Effective hole mass, effective electron mass and band gap of crystals of three elements

We calculated the effective hole mass, effective electron mass and band gap of 12 crystals of three elements with SCAN. The calculations were run in VASP. The results are in the table. The crystal structures were relaxed with PBEsol before these calculations. The mean atomic mass is not a calculated result. It follows from the formula.

| crystal | hole mass (mₑ) | electron mass (mₑ) | band gap (eV) | mean atomic mass (u) |
|---|---|---|---|---|
| SiCO4 (P2_1) | 2.55 | 0.57 | 7.0 | 17 |
| ScAlO3 (R-3) | 1.09 | 3.92 | 5.1 | 24 |
| YAlO3 (cubic perovskite) | 0.75 | 0.47 | 3.4 | 33 |
| KAlSe2 (C2/c) | 1.09 | 0.27 | 3.3 | 56 |
| Al3InN4 (Pm) | 0.75 | 0.26 | 2.6 | 31 |
| Zn3Se2S (Imm2) | 0.31 | 0.15 | 2.0 | 64 |
| AlGa5P6 (P31m) | 0.30 | 0.29 | 1.8 | 47 |
| KGaO2 (P6_3/mmc) | 1.81 | 0.38 | 1.5 | 35 |
| CaSnO2 (Pmma) | 0.47 | 0.27 | 1.0 | 48 |
| Cd2TeSe (P-4m2) | 0.19 | 0.08 | 0.8 | 108 |
| AlBP2 (Pmc2_1) | 0.40 | 0.36 | 0.6 | 25 |
| CsCuCl3 (C222_1) | 1.69 | 4.01 | 0.4 | 61 |

Crystals with a larger effective electron mass mostly have a larger effective hole mass as well. This is a trend, not a strict rule. The trend does not hold for AlGa5P6 and Al3InN4. AlGa5P6 has an effective electron mass of 0.29 mₑ and Al3InN4 one of 0.26 mₑ. Still, the effective hole mass of AlGa5P6 is smaller: 0.30 mₑ against 0.75 mₑ. Taking only the 5 crystals that contain oxygen, the mean effective hole mass is 1.33 mₑ. Taking all the others, it is 0.68 mₑ. SiCO4 has the largest effective hole mass in the table, at 2.55 mₑ. Cd2TeSe has the smallest effective hole mass, at 0.19 mₑ.